## The transverse speed of sound, density, formation energy and elastic constant C12 of crystals of space group P4/mmm

Here we compare 9 crystals of space group P4/mmm. For each, the table gives the transverse speed of sound, density, formation energy and elastic constant C12. These were calculated with PET-OMAD-S, using UPET.

```
crystal   transverse speed of sound (km/s)  density (g/cm³)  formation energy (eV/atom)  C12 (GPa)
AgMo3                                  2.3            10.44                      0.3989     181.70
AgIr3                                  2.6            19.34                      0.1810     126.83
CsAu4Se3                               1.0            10.09                     -0.0565      40.36
PtWMo2                                 2.7            15.62                     -0.0652     278.20
LiLaAg2                                1.5             6.55                     -0.1192      17.73
Ge2SeS                                 2.6             5.25                     -0.2460      72.09
TiTaAl2                                3.0             7.36                     -0.3255      51.00
AlRh2Mo                                3.6             9.97                     -0.6087     109.65
HfGeN2                                 3.1            10.12                     -0.7237     131.19
```

Look at the formation energy and the transverse speed of sound side by side. Where the formation energy is higher, the transverse speed of sound is mostly lower. Compare AgIr3 with LiLaAg2. The formation energy of AgIr3 is higher, 0.1810 eV/atom against -0.1192 eV/atom. But the transverse speed of sound of AgIr3 is higher, 2.6 km/s against 1.5 km/s. The range of the transverse speed of sound runs from 1.0 km/s for CsAu4Se3 to 3.6 km/s for AlRh2Mo.